### Films that contain aluminium and their computed ionisation energy, electron affinity and minimum direct gap

These are my optB88-vdW results from SIESTA for 6 films that contain aluminium, listing the ionisation energy, electron affinity and minimum direct gap of each. I took the crystal structures from an earlier relaxation with r2SCAN and did not relax them again.

```
crystal,crystal structure,film,ionisation energy (eV),electron affinity (eV),minimum direct gap (eV)
AlGa4As5(100),Imm2,8.1 Å,5.120,3.94,1.2
AlGa2Sb3(100),Imm2,8.7 Å,4.673,3.88,0.9
AlIn2As3(100),I-4m2,10.5 Å,5.021,4.10,1.0
Sc3AlN4(010),C2/m,7.7 Å,3.391,2.77,0.6
Al4CO4(010),Cmc2_1,8.6 Å,5.687,5.21,0.5
GaAlP2(11-20),P3m1,9.6 Å,5.664,3.96,2.0
```

Crystals with a larger electron affinity mostly have a higher ionisation energy as well, though not in every case. It doesn't hold for every pair. For AlIn2As3(100) I get an electron affinity of 4.10 eV and an ionisation energy of 5.021 eV, for AlGa4As5(100) an electron affinity of 3.94 eV and an ionisation energy of 5.120 eV, so AlIn2As3(100) has the larger electron affinity but its ionisation energy is lower. The electron affinity ranges from 2.77 eV for Sc3AlN4(010) up to 5.21 eV for Al4CO4(010).